We calculated the minimum optical phonon frequency, formation energy, density and shear modulus of 15 crystals that contain tin with PET-OMat-S in UPET 0.3.1, and the table collects the results.

\begin{tabular}{lrrrrr}
\hline
crystal & structure & min. optical phonon at Γ (cm⁻¹) & formation energy (eV/atom) & density (g/cm³) & shear modulus (GPa) \\
\hline
CaSnPbCl6 & P312 & 19.6 & -1.6856 & 3.4 & 10.88 \\
Sn4SeS7 & R3m & 60.5 & -0.3768 & 4.4 & 25.43 \\
Si3SnC4 & Amm2 & 154.6 & 0.1038 & 4.4 & 140.46 \\
SiGe4Sn & Imm2 & 60.5 & 0.0578 & 4.8 & 37.03 \\
La2SnPbS6 & P2\_1/c & -41.2 & -1.2154 & 5.1 & 18.35 \\
Ti6GaSn & P-6m2 & 93.8 & -0.2994 & 5.7 & 27.05 \\
Al3Ni4Sn & Im-3m & 86.4 & -0.4487 & 6.9 & 57.84 \\
Nb3V3GeSn & Pmm2 & 97.3 & -0.1403 & 7.8 & 50.15 \\
Nb4Sn3 & I4/mmm & 67.3 & -0.1188 & 8.7 & 62.59 \\
Cu2Ag7Sn3 & P3m1 & 10.4 & 0.1208 & 9.0 & 6.66 \\
CuAgSnBi & Pmm2 & 22.9 & 0.0795 & 9.0 & 12.60 \\
Co5CuSn2 & Pmm2 & 79.9 & 0.0928 & 9.4 & 45.46 \\
CuAuSn2 & Pnnm & 50.7 & -0.1232 & 9.5 & 34.41 \\
Ni3Au5Sn8 & P-3m1 & 26.9 & -0.2181 & 10.4 & 27.41 \\
Cu2AuSn & P4/mmm & 38.9 & -0.0083 & 11.4 & 20.06 \\
\hline
\end{tabular}

The minimum optical phonon frequency and the shear modulus tend to rise together: a higher minimum optical phonon frequency usually means a higher shear modulus. For Ti6GaSn and SiGe4Sn, the minimum optical phonon frequency is 93.8 cm⁻¹ and 60.5 cm⁻¹, and the shear modulus is 27.05 GPa and 37.03 GPa. Here the crystal with the higher minimum optical phonon frequency has the lower shear modulus, against the tendency. The shear modulus ranges from 6.66 GPa for Cu2Ag7Sn3 to 140.46 GPa for Si3SnC4. Some frequencies in this table are negative. A negative entry marks an imaginary frequency, so the structure is not stable as given.